# The ionisation energy, band gap and electron affinity of films with (11-20) faces that contain germanium

Set out below are the ionisation energy, band gap and electron affinity of 7 films with (11-20) faces that contain germanium. Every value was calculated with GPAW 26.7.0, using PBEsol.

| crystal | crystal structure | film | ionisation energy (eV) | band gap (eV) | electron affinity (eV) |
|---|---|---|---|---|---|
| Ge2Sn(11-20) | P3m1 | 6.3 Å, H-capped | 4.6 | 0.961 | 3.634 |
| ZnGeAs2(11-20) | R3m | 4.0 Å | 5.4 | 0.991 | 4.377 |
| Si2GeC(11-20) | R3m | 3.5 Å | 5.1 | 0.839 | 4.217 |
| SiGe(11-20) | wurtzite | 7.8 Å, H-capped | 4.8 | 1.611 | 3.147 |
| SiGe2C(11-20) | P3m1 | 8.8 Å | 4.5 | 0.000 | 4.474 |
| Ge3C(11-20) | R3m | 3.6 Å | 4.7 | 0.500 | 4.176 |
| GeSn(11-20) | wurtzite | 8.6 Å, H-capped | 4.7 | 1.137 | 3.539 |

The extremes of band gap are found in SiGe(11-20) (1.611 eV) and SiGe2C(11-20) (0.000 eV). A larger band gap tends to go with a smaller electron affinity in this table.

The tendency does not hold for ZnGeAs2(11-20) and Ge3C(11-20). Although the band gap of ZnGeAs2(11-20) is larger (0.991 eV as against 0.500 eV), its electron affinity of 4.377 eV is larger than the 4.176 eV of Ge3C(11-20). Those crystals that contain carbon, 3 in number, average 0.446 eV in band gap, whereas the rest average 1.175 eV.